## Selected films with (110) faces: calculated density of states near the Fermi level, surface energy and net spin moment per atom

The 9 films with (110) faces below are listed with their density of states near the Fermi level, surface energy and net spin moment per atom, computed by PBEsol in FLEUR MaX-R8.1.

| crystal | crystal structure | film | DOS within 0.2 eV of the Fermi level (states/eV per atom) | surface energy (J/m²) | net moment per atom (μB) |
|---|---|---|---|---|---|
| Fe(110) | bcc | 17.7 Å | 1.0 | 2.9 | 2.213 |
| CoNi(110) | P4/mmm | 10.3 Å | 1.3 | 2.8 | 1.235 |
| FeNi(110) | P4/mmm | 8.7 Å | 0.9 | 2.8 | 1.690 |
| FeCo(110) | CsCl type | 9.9 Å | 0.7 | 2.7 | 2.217 |
| FeCoNi2(110) | Pmmm | 8.0 Å | 0.9 | 2.3 | 1.418 |
| NiCu(110) | P4/mmm | 3.5 Å | 1.8 | 2.3 | 0.277 |
| FeNi2Pt(110) | Pmmm | 8.4 Å | 1.1 | 2.1 | 1.144 |
| ZnFeNi2(110) | Pmmm | 8.1 Å | 0.7 | 2.0 | 0.901 |
| CoSi2(110) | P4/mmm | 3.8 Å | 0.6 | 1.7 | 0.000 |

A higher surface energy mostly goes with a larger net spin moment per atom in these crystals. Counter to this, CoNi(110) combines a higher surface energy than FeCo(110) (2.8 J/m² against 2.7 J/m²) with a smaller net spin moment per atom (1.235 μB against 2.217 μB). Of the crystals listed, Fe(110) has the highest surface energy (2.9 J/m²) and CoSi2(110) the lowest (1.7 J/m²).